Table of density, Poisson's ratio, elastic constant C11 and Debye temperature for crystals of two elements

This entry collects density, Poisson's ratio, elastic constant C11 and Debye temperature of 15 crystals of two elements, each obtained with MACE-MPA-0 in MACE.

| crystal | structure | density (g/cm³) | Poisson's ratio | C11 (GPa) | elastic Debye temperature (K) |
|---|---|---|---|---|---|
| SnS2 | I-42d | 3.4 | 0.21 | 19.9 | 158.6 |
| PrMg3 | Fm-3m | 3.5 | 0.22 | 61.2 | 307.2 |
| ZrC | rock salt | 6.5 | 0.22 | 528.4 | 750.2 |
| TiGa | P4/mmm | 6.2 | 0.26 | 208.0 | 447.3 |
| Si3Ge | P-4m2 | 3.1 | 0.26 | 150.7 | 460.5 |
| RbF | rock salt | 3.7 | 0.27 | 49.1 | 215.2 |
| NiRu2 | P-62m | 11.1 | 0.30 | 469.3 | 481.4 |
| BSb | zinc blende | 5.9 | 0.31 | 198.6 | 401.6 |
| W6Mo | R-3 | 17.8 | 0.32 | 548.1 | 380.5 |
| CoPt | WC type | 15.4 | 0.32 | 390.4 | 344.1 |
| Zr3C | P6_322 | 6.3 | 0.34 | 160.2 | 314.0 |
| NiMo3 | Pm-3n | 9.8 | 0.35 | 458.0 | 424.6 |
| Al5Ni | P4/mmm | 3.6 | 0.35 | 146.0 | 416.4 |
| CuAg7 | Fm-3m | 9.8 | 0.35 | 105.8 | 218.3 |
| NaBi3 | Cu3Au type | 8.8 | 0.36 | 54.0 | 128.5 |

Among these crystals, the highest Debye temperature belongs to ZrC and the lowest Debye temperature to NaBi3. As a rule, though not strictly, Debye temperatures and elastic constants C11 rise together in this table.

Compare Si3Ge with W6Mo: the Debye temperature is 460.5 K against 380.5 K, while the elastic constant C11 is 150.7 GPa against 548.1 GPa, so the elastic constant C11 of Si3Ge is lower despite its higher Debye temperature. With Debye temperatures of 424.6 K and 416.4 K, NiMo3 and Al5Ni are almost alike in Debye temperature, yet their elastic constants C11 differ clearly: 458.0 GPa against 146.0 GPa.